# Calculated minimum optical phonon frequency and effective electron mass of crystals of space group R3m

Table 1 lists the minimum optical phonon frequency and effective electron mass of 18 crystals of space group R3m. I calculated all values with PBE in CP2K.

| crystal | min. optical phonon at Γ (cm⁻¹) | electron mass (mₑ) |
|---|---|---|
| HfZnP2 | -48.81 | 0.9 |
| BaPbSO | 41.27 | 0.3 |
| Al4Sb3As | 44.27 | 0.1 |
| LiCuIBr | 31.24 | 0.2 |
| LiCuHBr | 109.37 | 0.3 |
| CaZnPI | 49.20 | 0.5 |
| CdPbSe2 | 16.56 | 0.3 |
| AlBSbAs | 79.82 | 0.3 |
| AlInO3 | 177.99 | 0.3 |
| GaInP2 | 92.26 | 0.1 |
| AlBN2 | 305.75 | 0.4 |
| YZnGaO4 | 94.59 | 0.3 |
| CsRbICl | 46.14 | 0.4 |
| Al2CS | 149.90 | 0.3 |
| ZnPbTe2 | 21.30 | 0.4 |
| LiGaS2 | 110.16 | 0.4 |
| BaTiS3 | 70.92 | 0.6 |
| CsLiICl | -59.95 | 0.4 |

The calculated minimum optical phonon frequency is lowest for CsLiICl, with -59.95 cm⁻¹, and highest for AlBN2, with 305.75 cm⁻¹. Knowing the minimum optical phonon frequency of a crystal here gives no clear indication of its effective electron mass. Of the crystals in the table, 5 contain aluminium. Their minimum optical phonon frequency averages 151.55 cm⁻¹, against 44.17 cm⁻¹ for all others.

The table reports imaginary phonon frequencies with a negative sign. As I interpret them, these frequencies mean that the structure is not stable in this form. The calculations do not indicate which of these crystals can be synthesized, and some of them are purely hypothetical.